Crystals of two elements and their calculated Young's modulus, volume per atom and bulk modulus

For 11 crystals of two elements, the table gives the Young's modulus, volume per atom and bulk modulus as obtained from PET-MAD-S 1.6 calculations carried out with UPET 0.3.1.

\begin{tabular}{lrrr}
\hline
crystal & Young's modulus (GPa) & volume per atom (Å³) & bulk modulus (GPa) \\
\hline
NaCd3 (Cu3Au type) & 33.05 & 22.72 & 34 \\
NbGe2 (P6\_222) & 271.29 & 16.14 & 138 \\
Si3C (P3m1) & 179.47 & 14.54 & 114 \\
Si3Ge7 (R3m) & 106.76 & 21.99 & 71 \\
RhW (P4/mmm) & 312.34 & 14.64 & 280 \\
Cd3Cu5 (Pmm2) & 74.05 & 14.99 & 97 \\
NbPd (P4/nmm) & 92.94 & 16.58 & 178 \\
YS (rock salt) & 108.92 & 21.18 & 93 \\
YBi2 (Cmce) & 62.98 & 30.47 & 55 \\
Hf8C5 (R-3m) & 277.76 & 15.16 & 139 \\
CaCu2 (I4/mmm) & 67.68 & 17.93 & 57 \\
\hline
\end{tabular}

The volume per atom ranges from 14.54 Å³ for Si3C to 30.47 Å³ for YBi2. On the whole, the bulk modulus is lower where the volume per atom is larger. The trend does not hold for NbPd and Si3C. With 16.58 Å³, NbPd has the larger volume per atom (against 14.54 Å³ for Si3C), but its bulk modulus is higher: 178 GPa against 114 GPa.